The table lists the calculated elastic constant C33 and Debye temperature of 9 crystals of four elements. All values were obtained with MACE-MPA-0 in MACE.

```
crystal     structure  C33 (GPa)  elastic Debye temperature (K)
Mg3HgTe2S2       P3m1       57.8                         201.71
SrTaNiAs2       I-4m2      108.4                         215.82
In3AgSe2N2      P-4m2      109.5                         228.75
Ba2TaOsO6      P4/mmm      256.6                         381.75
Al5AsP3N          R3m      193.6                         430.97
Ni3RuSi3Ge         R3      265.5                         435.41
Y4Hf3SnO14       R-3m      302.2                         523.15
Y2ScAlO6        P-6m2      227.1                         545.64
Li2TaSbO6         R-3      247.3                         579.41
```

With 302.2 GPa, Y4Hf3SnO14 has the highest elastic constant C33 of all crystals in the table, whereas the elastic constant C33 of Mg3HgTe2S2 is lowest, at 57.8 GPa. In general, a higher elastic constant C33 is accompanied by a higher Debye temperature.

This trend is not followed by Ba2TaOsO6 and Y2ScAlO6. For Ba2TaOsO6, the elastic constant C33 is 256.6 GPa and the Debye temperature is 381.75 K, while for Y2ScAlO6 they are 227.1 GPa and 545.64 K. Thus the elastic constant C33 of Ba2TaOsO6 is higher, but its Debye temperature is lower. A mean elastic constant C33 of 258.3 GPa is obtained for the 4 crystals that contain oxygen, compared with 147.0 GPa for the rest.